Below are effective electron mass, minimum direct gap and effective hole mass of 11 crystals that contain silicon. All values were calculated in VASP with PBEsol. The structures used here were relaxed with PBE in advance.

```
crystal    structure  electron mass (mₑ)  minimum direct gap (eV)  hole mass (mₑ)
SiO2        P4_12_12                0.54                    5.483             1.7
Lu2Si2O7        C2/m                0.45                    4.582             2.6
Si3N4           P31c                0.70                    4.573             1.4
Sc2Si2O7        C2/m                1.97                    4.451             3.2
MgZnSi2O6         R3                0.36                    4.358             2.4
SiGeO4        C222_1                0.54                    3.984             2.6
Si3SnO8         Pmm2                0.33                    3.025             1.4
SiSnC2        P6_3mc                0.31                    2.042             0.5
Si2SnC3           Cm                0.31                    1.244             0.4
Si13Ge3           Pm                0.26                    0.589             0.2
HgSiO3          C2/m                0.19                    0.451             1.4
```

On the whole, the effective electron mass is larger where the minimum direct gap is larger. Compared with Sc2Si2O7, SiO2 has the larger minimum direct gap (5.483 eV against 4.451 eV), yet its effective electron mass of 0.54 mₑ is smaller than the 1.97 mₑ of Sc2Si2O7. The largest minimum direct gap belongs to SiO2, at 5.483 eV. The smallest minimum direct gap belongs to HgSiO3, at 0.451 eV.